These are calculated values, not measured ones: mean nearest-neighbour distance and effective electron mass for 10 crystals of space group P2/m, computed with PBE using GPAW. The mean atomic mass follows from the formula alone and was not computed. Not all of these crystals are necessarily possible to make, and calculations like these cannot decide that. Some exist only on paper.

```
crystal    mean atomic mass (u)  mean nearest-neighbour distance (Å)  electron mass (mₑ)
Cs5RbI6                     126                               3.9899                 0.3
Cs5RbBr6                    102                               3.7452                 0.3
Cu7AgO4                      51                               1.8912                 1.7
TlCu7O4                      59                               1.9358                 0.2
CdCuF3                       47                               1.9757                 0.8
Si3GeO8                      24                               1.8094                 0.4
Mg3ZnCdO5                    33                               2.1463                 0.3
Si2GeSnO8                    31                               1.8443                 0.3
Y4AsClO4                     53                               2.3826                 0.7
ScAlIn2N4                    45                               2.2039                 0.1
```

The mean nearest-neighbour distance ranges from 1.8094 Å for Si3GeO8 up to 3.9899 Å for Cs5RbI6. There is a tendency for the mean atomic mass to be higher where the mean nearest-neighbour distance is larger. Compare Mg3ZnCdO5 with Cu7AgO4: at 2.1463 Å against 1.8912 Å, the mean nearest-neighbour distance of Mg3ZnCdO5 is larger, while its mean atomic mass of 33 u is lower than the 51 u of Cu7AgO4. The same happens with ScAlIn2N4 and TlCu7O4. Although ScAlIn2N4 has the larger mean nearest-neighbour distance, 2.2039 Å against 1.9358 Å, its mean atomic mass of 45 u is lower than that of TlCu7O4, which is 59 u.